Calculations with PET-OMat-S+D3(BJ) in UPET supplied the lattice parameter a and density for the 14 crystals with the wurtzite structure listed here. Mean atomic masses follow from the chemical formulas and are therefore not computed quantities.

```
crystal  a (Å)  mean atomic mass (u)  density (g/cm³)
HgTe     4.627                   164             7.75
MgTe     4.548                    76             3.82
AlSb     4.345                    74             4.24
GaSb     4.327                    96             5.51
InAs     4.316                    95             5.51
InP      4.160                    73             4.74
MgS      4.012                    28             2.10
AlAs     4.002                    51             3.72
AlP      3.851                    29             2.37
GaP      3.838                    50             4.14
CdO      3.662                    64             6.39
MgO      3.298                    20             2.82
SiC      3.070                    20             3.24
BeO      2.695                    13             3.01
```

Of all the entries, HgTe shows the largest lattice parameter a and BeO the smallest: 4.627 Å against 2.695 Å. Broadly speaking, lattice parameter a and mean atomic mass increase together in this table. One departure from the rule concerns MgS and CdO. Although MgS has the larger lattice parameter a (4.012 Å, compared with 3.662 Å), its mean atomic mass of 28 u is lower than the 64 u of CdO. Replacing one element by its heavier neighbours in the same group does not move the lattice parameter a in a single direction: AlP 3.851 Å, GaP 3.838 Å, InP 4.160 Å.